## Density and volume per atom of crystals of two elements

We calculated the density and volume per atom of 11 crystals of two elements with PBE+D3(BJ), running the calculations in VASP 6.6.1. The table gathers the results. Note the difference in origin: the mean atomic mass follows from the formula, not from the calculations.

| crystal | structure | density (g/cm³) | volume per atom (Å³) | mean atomic mass (u) |
|---|---|---|---|---|
| HCl | P1 | 1.2 | 25.5 | 18 |
| AlCl | rock salt | 1.7 | 29.9 | 31 |
| KI | rock salt | 3.2 | 42.9 | 83 |
| SiGe | R-3m | 3.9 | 21.4 | 50 |
| YN | rock salt | 5.9 | 14.4 | 51 |
| PtS2 | R-3m | 7.4 | 19.3 | 86 |
| NbC | rock salt | 7.9 | 11.0 | 52 |
| LiPb | CsCl type | 8.3 | 21.3 | 107 |
| BiP | P4/nmm | 8.5 | 23.5 | 120 |
| IrO2 | rutile | 11.5 | 10.8 | 75 |
| YPt3 | Cu3Au type | 16.6 | 16.9 | 169 |

Sort the rows by volume per atom and the density mostly drops as you go, so a larger volume per atom usually means a lower density. BiP and YN run against this tendency. BiP has the larger volume per atom of the two (23.5 Å³ and 14.4 Å³), while its density is higher (8.5 g/cm³ and 5.9 g/cm³).

The atoms of BiP are heavier on average than those of YN, at 120 u against 51 u. That is why BiP is denser, even though it has the larger volume per atom. KI and HCl break the trend as well: KI has the larger volume per atom (42.9 Å³ against 25.5 Å³), yet its density of 3.2 g/cm³ is higher than the 1.2 g/cm³ of HCl. Why is KI denser than HCl when its atoms take up more room? The answer is atomic mass: the average atom in KI weighs 83 u, while in HCl it weighs 18 u. Start by finding the ends of the range. KI has the largest volume per atom in the table, 42.9 Å³, and IrO2 has the smallest volume per atom, 10.8 Å³.